Density of states near the Fermi level, outward shift of the neighbours and defect formation energy across point defects in crystals that contain tellurium

Each row is one of 14 point defects in crystals that contain tellurium, with its calculated density of states near the Fermi level, outward shift of the neighbours and defect formation energy. The method was PBE+D3(BJ), and the program was VASP 6.6.1.

| crystal | crystal structure | defect | DOS within 0.4 eV of the Fermi level (states/eV per atom) | mean outward shift of neighbours (Å) | defect formation energy (eV) |
|---|---|---|---|---|---|
| ZrPtTeSe3 | P3m1 | Se vacancy (site 2 of 3), cell of 23 atoms | 0.31 | 0.1 | 1.7 |
| Sn2Te2SeS | P3m1 | Sn-on-Te antisite (site 2 of 2), cell of 24 atoms | 0.45 | 0.0 | -0.2 |
| ZrHfTeS3 | P3m1 | Zr vacancy, cell of 23 atoms | 0.21 | -0.1 | 4.9 |
| NbTeSe | Cm | Te-on-Nb antisite (next to 2 Se and 4 Te), cell of 27 atoms | 0.48 | 0.2 | 3.8 |
| Hf4Te3Se3S2 | P3m1 | Hf vacancy (site 4 of 4), cell of 35 atoms | 0.18 | 0.1 | 4.7 |
| Sn2TeSe2S | P3m1 | Te-on-Se antisite (site 2 of 2), cell of 24 atoms | 0.28 | 0.0 | 0.5 |
| NbWTe2Se2 | P3m1 | Nb-on-Te antisite (next to 3 Nb), cell of 24 atoms | 0.30 | -0.1 | 2.3 |
| Hg2Sb2Te5 | P-3m1 | Hg-on-Te antisite (next to 6 Hg), cell of 36 atoms | 0.34 | 0.1 | 0.3 |
| Pt4Te3Se5 | P3m1 | Pt-on-Te antisite (site 2 of 3), cell of 36 atoms | 0.31 | -0.1 | 1.2 |
| ZrTeSe | P3m1 | Se vacancy, cell of 26 atoms | 0.38 | 0.3 | 3.5 |
| Pt2Te3 | R-3m | Te-on-Pt antisite (next to 3 Pt and 3 Te), cell of 30 atoms | 0.40 | 0.2 | 1.8 |
| ZrSnTe4 | P3m1 | Zr vacancy, cell of 23 atoms | 0.45 | -0.1 | 4.1 |
| TaMoTeS3 | P3m1 | Mo vacancy, cell of 23 atoms | 0.79 | 0.0 | 6.5 |
| Hf2TeSe2S | P3m1 | S-on-Te antisite, cell of 24 atoms | 0.39 | -0.1 | -1.2 |

The Mo vacancy in TaMoTeS3 has the highest density of states near the Fermi level in the table, 0.79 states/eV per atom. The Hf vacancy in Hf4Te3Se3S2 has the lowest density of states near the Fermi level, 0.18 states/eV per atom. Across these rows, density of states near the Fermi level and outward shift of the neighbours vary without a clear pattern. The crystals that contain hafnium, 3 of them, have a mean density of states near the Fermi level of 0.26 states/eV per atom. For those that do not, it is 0.41 states/eV per atom.

The energies are for neutral defects, with atoms exchanged with the pure elements.